The workflow computed density of states near the Fermi level and work function for 16 films with (100) faces. It used revPBE as the method and SIESTA as the program. The results are collected in the following table. The crystal structures were relaxed beforehand with PBEsol.

```
crystal         crystal structure    film  DOS within 0.2 eV of the Fermi level (states/eV per atom)  work function (eV)
NiSi(100)                    Pnma   7.7 Å                                                       0.56               4.555
Pd2SiGe(100)               Pmn2_1   3.5 Å                                                       0.47               4.488
RhTe2(100)                   Pnnm   8.1 Å                                                       0.64               4.363
WMoSi4(100)                  C2/m  15.6 Å                                                       0.28               4.355
Cu2AgSn(100)               Pmn2_1   4.4 Å                                                       0.41               4.338
CoNiSiGe(100)                P2_1  13.5 Å                                                       0.53               4.318
GaPd2Sb(100)               Pmn2_1   3.7 Å                                                       0.48               4.166
Al4CuRh(100)                 I422   6.0 Å                                                       0.63               4.051
TiVSi2Ge2(100)                 C2   6.3 Å                                                       0.68               3.995
FeCoNi(100)                  I4mm   4.9 Å                                                       1.18               3.850
In4CuAg(100)                 I422  10.1 Å                                                       0.48               3.648
LaSn2(100)                   Cmmm   6.8 Å                                                       0.90               3.276
ScTaB2(100)                Pmn2_1   9.4 Å                                                       0.54               3.172
Nb2WMo2(100)                 C2/m  19.5 Å                                                       0.62               3.054
SrSnP(100)                 P4/nmm   8.6 Å                                                       0.32               2.897
SrFe2O3(100)                 Cmmm   5.8 Å                                                       0.58               2.599
```

In this table, the density of states near the Fermi level and the work function show no clear relation. For NiSi(100), the work function is 4.555 eV. No other crystal in the table reaches this value. At the other end, SrFe2O3(100) has the smallest work function, 2.599 eV. The mean work function is 4.342 eV for the 5 crystals that contain silicon and 3.583 eV for all others. Compare CoNiSiGe(100) with ScTaB2(100). Their density of states near the Fermi level values, 0.53 states/eV per atom and 0.54 states/eV per atom, are nearly the same. Their work function values, 4.318 eV and 3.172 eV, are clearly different.